### Distance to the site's neighbours, maximum atomic spin moment, density of states near the Fermi level and change in volume per atom in point defects in crystals that contain tin

For 7 point defects in crystals that contain tin, distance to the site's neighbours, maximum atomic spin moment, density of states near the Fermi level and change in volume per atom were calculated with PBEsol, using the unnamed plane-wave code. The results are collected below.

```
crystal  crystal structure                                         defect  mean distance to neighbours (Å)  max. spin moment of an atom (μB)  DOS within 0.4 eV of the Fermi level (states/eV per atom)  change in volume (%)
Cu3Sn             P6_3/mmc                                       8.33% Mn                           2.6967                              3.16                                                      0.327                   0.6
Sn                 diamond                                       3.12% Fe                           2.5562                              2.92                                                      0.293                  -1.9
Mn3Sn             P6_3/mmc                     Sb-doped, cell of 24 atoms                           2.6935                              1.62                                                      1.034                  -0.2
CuSn             NiAs type                     Fe-doped, cell of 32 atoms                           2.5830                              1.28                                                      0.379                  -0.8
Mn3SnC               Pm-3m                      B-doped, cell of 35 atoms                           1.9780                              1.06                                                      0.828                   0.8
MoSn3O8               Cmmm                                        3.12% P                           2.4110                              0.67                                                      0.241                   2.7
Co2AuSn               Pmmm  25% In, +1% biaxial strain in the (100) plane                           2.7422                              0.34                                                      1.135                   0.9
```

At 3.16 μB, the maximum atomic spin moment of Cu3Sn with 8.33% Mn is the largest in the table. At 0.34 μB, that of Co2AuSn with 25% In is the smallest. For most crystals, the larger the change in volume per atom, the smaller the maximum atomic spin moment. Compare Cu3Sn with 8.33% Mn and Fe-doped CuSn. With 0.6 %, the change in volume per atom of Cu3Sn with 8.33% Mn is larger than the -0.8 % of Fe-doped CuSn, yet its maximum atomic spin moment, 3.16 μB, is larger than 1.28 μB.